Table: band gap and density of crystals of space group Pmmn

This table collects calculated band gap and density for 15 crystals of space group Pmmn. The calculations used PBE+D3(BJ) and were carried out in VASP.

| crystal | band gap (eV) | density (g/cm³) |
|---|---|---|
| TaWSe4 | 0.00 | 9.165 |
| TiClO | 0.00 | 3.442 |
| NbWSe4 | 0.00 | 8.022 |
| NbMoSe4 | 0.00 | 6.880 |
| TiBrO | 0.00 | 4.497 |
| NbWS4 | 0.00 | 6.215 |
| NbMoS4 | 0.00 | 4.900 |
| VBrO | 0.00 | 4.590 |
| TiBrN | 0.58 | 4.336 |
| ZrIN | 1.25 | 5.375 |
| ZrBrN | 1.81 | 4.793 |
| ZrNCl | 1.84 | 3.984 |
| HfBrN | 2.13 | 7.194 |
| HfNCl | 2.17 | 6.591 |
| InClO | 2.36 | 4.643 |

TaWSe4 shows the highest density in the table (9.165 g/cm³). The lowest density belongs to TiClO (3.442 g/cm³). The band gap and the density show no clear relation in this table. For TiBrN 4.336 g/cm³, ZrBrN 4.793 g/cm³, HfBrN 7.194 g/cm³, where only one element changes down a group, each step gives a larger value of density. The band gaps here come from PBE+D3(BJ), which usually gives smaller values than measurement.